For 16 iodine-doped crystals we compute the substitution energy, change in volume per atom and maximum gap near the Fermi level with PBE+D3(BJ), using GPAW 26.7.0, and collect the results in the table below.

```
crystal     crystal structure                                                               defect  substitution energy (eV)  change in volume (%)  max. gap near the Fermi level (eV)
Sn4Se3S5                   Cm                                            I-doped, cell of 24 atoms                    -0.122                  2.79                                0.70
HfS2                CdI2 type  I-doped, +1.6% biaxial strain in the (0001) plane, cell of 27 atoms                     0.831                  2.90                                1.11
WTeSe                   P-6m2                                            I-doped, cell of 24 atoms                     1.627                  1.88                                0.43
Zr2SeS3                  P3m1                                            I-doped, cell of 24 atoms                     0.555                  3.15                                0.24
Sn3Se4S2                   Cm                                            I-doped, cell of 27 atoms                     0.108                  4.50                                0.61
MoSeS                      Pm                                            I-doped, cell of 24 atoms                     1.346                  1.82                                0.49
WMoSe2S2                 P3m1                                            I-doped, cell of 24 atoms                     1.498                  1.87                                0.34
GaInSeS                   R3m                                            I-doped, cell of 28 atoms                     1.262                  2.16                                0.72
Ga2TeSe                   R3m    I-doped, −1% biaxial strain in the (0001) plane, cell of 28 atoms                     0.466                  0.15                                0.43
MoSe2                P6_3/mmc                                            I-doped, cell of 24 atoms                     1.366                  1.56                                0.46
W3MoTe2Se6               Pmm2                                            I-doped, cell of 24 atoms                     0.778                 -0.21                                0.55
W4Te3Se5                 P3m1                                            I-doped, cell of 36 atoms                     0.958                 -0.16                                0.49
Ga2SeS                  P-6m2                                            I-doped, cell of 32 atoms                     1.500                  2.75                                0.50
MoS2                 P6_3/mmc    I-doped, +1% biaxial strain in the (0001) plane, cell of 24 atoms                     1.888                  2.46                                0.39
WMoSe4                   Pmma                                            I-doped, cell of 24 atoms                     1.486                  1.58                                0.50
Se                     P3_121                                            I-doped, cell of 27 atoms                     0.644                  1.84                                0.20
```

For the substitution energy, I-doped MoS2 marks the upper end of the table at 1.888 eV, and I-doped Sn4Se3S5 marks the lower end at -0.122 eV. Knowing the maximum gap near the Fermi level of a crystal in this table tells little about its substitution energy. The mean substitution energy is 1.394 eV among the 6 crystals that contain molybdenum and 0.783 eV among the others.

Each defect is neutral, and its energy counts atoms as exchanged with the pure elements.